## Calculated mean nearest-neighbour distance, longitudinal speed of sound, Debye temperature and shear modulus across crystals of space group Cm

Here we have 11 crystals of space group Cm. Their mean nearest-neighbour distance, longitudinal speed of sound, Debye temperature and shear modulus were computed with PET-OMAD-S+D3(BJ), using UPET 0.3.1.

```json
[
  {"crystal": "AlGaInSb3", "mean nearest-neighbour distance (Å)": 2.647, "longitudinal speed of sound (km/s)": 3.937, "elastic Debye temperature (K)": 225.9, "shear modulus (GPa)": 23.83},
  {"crystal": "Al5GaAs2P4", "mean nearest-neighbour distance (Å)": 2.359, "longitudinal speed of sound (km/s)": 6.460, "elastic Debye temperature (K)": 422.0, "shear modulus (GPa)": 38.92},
  {"crystal": "Al3GaIn2As3P3", "mean nearest-neighbour distance (Å)": 2.392, "longitudinal speed of sound (km/s)": 5.250, "elastic Debye temperature (K)": 330.6, "shear modulus (GPa)": 33.80},
  {"crystal": "GaInBN3", "mean nearest-neighbour distance (Å)": 1.733, "longitudinal speed of sound (km/s)": 6.652, "elastic Debye temperature (K)": 480.4, "shear modulus (GPa)": 62.23},
  {"crystal": "AlGaInAs3", "mean nearest-neighbour distance (Å)": 2.456, "longitudinal speed of sound (km/s)": 4.588, "elastic Debye temperature (K)": 284.4, "shear modulus (GPa)": 30.73},
  {"crystal": "Sc3Al3In2N8", "mean nearest-neighbour distance (Å)": 2.071, "longitudinal speed of sound (km/s)": 7.577, "elastic Debye temperature (K)": 655.0, "shear modulus (GPa)": 103.78},
  {"crystal": "ScGa2In3As6", "mean nearest-neighbour distance (Å)": 2.499, "longitudinal speed of sound (km/s)": 4.003, "elastic Debye temperature (K)": 215.7, "shear modulus (GPa)": 19.09},
  {"crystal": "AlGaIn3As5", "mean nearest-neighbour distance (Å)": 2.486, "longitudinal speed of sound (km/s)": 4.312, "elastic Debye temperature (K)": 258.1, "shear modulus (GPa)": 27.81},
  {"crystal": "AlGaInN3", "mean nearest-neighbour distance (Å)": 1.932, "longitudinal speed of sound (km/s)": 6.963, "elastic Debye temperature (K)": 541.1, "shear modulus (GPa)": 81.04},
  {"crystal": "ZnCd3Se4", "mean nearest-neighbour distance (Å)": 2.512, "longitudinal speed of sound (km/s)": 3.683, "elastic Debye temperature (K)": 186.7, "shear modulus (GPa)": 15.59},
  {"crystal": "AlGaInP3", "mean nearest-neighbour distance (Å)": 2.366, "longitudinal speed of sound (km/s)": 5.721, "elastic Debye temperature (K)": 366.4, "shear modulus (GPa)": 37.20}
]
```

At one end of the shear modulus range we find Sc3Al3In2N8 with 103.78 GPa, and at the other end ZnCd3Se4 with 15.59 GPa. The ranking by Debye temperature and the ranking by shear modulus are identical for every crystal in the table. In the series AlGaInN3 81.04 GPa, AlGaInP3 37.20 GPa, AlGaInAs3 30.73 GPa, AlGaInSb3 23.83 GPa, only one element changes, moving down its group, and the shear modulus falls at every step. A mean shear modulus of 82.35 GPa holds for the 3 crystals that contain nitrogen, while the rest average 28.37 GPa.